### The maximum gap near the Fermi level, distance to the site's neighbours and substitution energy of silver-doped crystals as calculated

Calculations with r2SCAN in the unnamed plane-wave code supply the maximum gap near the Fermi level, distance to the site's neighbours and substitution energy of 15 silver-doped crystals, and the table collects the results.

```
crystal     crystal structure                      defect  max. gap near the Fermi level (eV)  mean distance to neighbours (Å)  substitution energy (eV)
Si3N4                  P6_3/m  Ag-doped, cell of 42 atoms                               3.918                            2.032                     10.50
BaTiO3                   Amm2  Ag-doped, cell of 40 atoms                               1.878                            2.106                     11.37
Mg3Zn5O8                   Cm  Ag-doped, cell of 32 atoms                               1.363                            2.208                      4.23
MgWO4                    P2/c  Ag-doped, cell of 24 atoms                               2.082                            2.219                      6.90
MgMoO4                   C2/m  Ag-doped, cell of 24 atoms                               2.525                            2.235                      6.84
MgCN2                    R-3m  Ag-doped, cell of 64 atoms                               3.642                            2.362                      5.52
BeCdGe2P4                 I-4  Ag-doped, cell of 40 atoms                               1.127                            2.427                      1.26
LiNbO3                    R3c  Ag-doped, cell of 40 atoms                               2.808                            2.454                      4.14
Zn2GaCuS4               I-42m  Ag-doped, cell of 32 atoms                               1.726                            2.473                      2.12
CaSO4                    Cmcm  Ag-doped, cell of 48 atoms                               5.615                            2.500                      8.80
BeSe              zinc blende  Ag-doped, cell of 54 atoms                               2.694                            2.502                      3.03
MgIn2S4                spinel  Ag-doped, cell of 28 atoms                               1.992                            2.504                      3.75
ZnHg2Te3                   C2  Ag-doped, cell of 24 atoms                               0.584                            2.721                      0.59
MgCu2GeTe4              I-42m  Ag-doped, cell of 40 atoms                               0.370                            2.756                      0.09
Pb2SeS                 P4/mmm  Ag-doped, cell of 32 atoms                               0.431                            2.970                      1.60
```

If we order the crystals by substitution energy, we see that those with a higher substitution energy mostly also have a larger maximum gap near the Fermi level, though not in every case. Compare Ag-doped BaTiO3 with Ag-doped MgCN2: Ag-doped BaTiO3 has the higher substitution energy, 11.37 eV against 5.52 eV, while its maximum gap near the Fermi level of 1.878 eV is smaller than the 3.642 eV of Ag-doped MgCN2. Of all the crystals in the table, Ag-doped CaSO4 has the largest maximum gap near the Fermi level, at 5.615 eV, whereas Ag-doped MgCu2GeTe4 has the smallest maximum gap near the Fermi level, at 0.370 eV. Throughout, the defects carry no charge, and their energies assume that atoms are exchanged with the pure elements.